**Band gap and maximum atomic spin moment of crystals that contain oxygen**

For 6 crystals that contain oxygen, the band gap and maximum atomic spin moment listed here come from calculations with SCAN, carried out in VASP 6.6.1. These calculations started from structures already relaxed with r2SCAN+rVV10. The mean atomic mass listed in the table is not a result of the calculations. It follows directly from the chemical formula.

```
crystal,structure,band gap (eV),max. spin moment of an atom (μB),mean atomic mass (u)
Cr2SI2O,Pmm2,1.016,3.03,68
Cr2SBr2O,Pmm2,1.308,3.01,52
Cr2SCl2O,Pmm2,1.428,3.00,37
BiFeO3,P4mm,1.551,3.94,63
NiH2O2,P3m1,2.411,1.67,19
NiH2O2,P-3m1,2.762,1.70,19
```

NiH2O2 (P3m1) has the smallest maximum atomic spin moment in the table (1.67 μB), and BiFeO3 the largest (3.94 μB). In most cases, the crystals with the larger maximum atomic spin moment are also the ones with the higher mean atomic mass. The comparison between BiFeO3 and Cr2SI2O breaks the pattern. The maximum atomic spin moment is 3.94 μB for BiFeO3 and 3.03 μB for Cr2SI2O, but the mean atomic mass of BiFeO3, 63 u, is lower than the 68 u found for Cr2SI2O. The series Cr2SCl2O 3.00 μB, Cr2SBr2O 3.01 μB, Cr2SI2O 3.03 μB shows how the maximum atomic spin moment increases step by step as one element is swapped for its heavier group neighbours. A near tie in maximum atomic spin moment (3.03 μB for Cr2SI2O, 3.00 μB for Cr2SCl2O) does not carry over to the mean atomic mass, which is 68 u for Cr2SI2O and 37 u for Cr2SCl2O. These calculations say nothing about whether each crystal can be made in practice, and a few of them have so far existed only on paper.